### A table of computed band gaps for crystals that contain oxygen

This table gives computed band gaps for 11 crystals that contain oxygen. The calculations used PBEsol as implemented in FLEUR. We list the mean atomic mass for reference. It derives from the formula, not from the calculations.

| crystal | structure | band gap (eV) | mean atomic mass (u) |
|---|---|---|---|
| LiInO | P4/mmm | 0.0 | 46 |
| MnCoSn2O6 | R3 | 0.0 | 45 |
| Sr2TiNbO6 | P4/mmm | 0.0 | 41 |
| KCu4O3 | P4/mmm | 0.0 | 43 |
| CdSnO3 | R32 | 0.5 | 56 |
| NbGaPb2O6 | P4/mmm | 1.1 | 67 |
| Zn2GeSnO6 | R3 | 1.4 | 42 |
| K2TaNbO6 | P4/mmm | 1.6 | 45 |
| ZrSnO3 | cubic perovskite | 1.7 | 52 |
| Ce3HfO8 | Pm-3m | 2.0 | 61 |
| MgO | P4_2/mnm | 3.4 | 20 |

No systematic dependence of the mean atomic mass on the band gap appears in these data.

Calculations with PBEsol typically underestimate band gaps relative to measurement. Some of these crystals exist only on paper. The calculations do not show which of them can be made.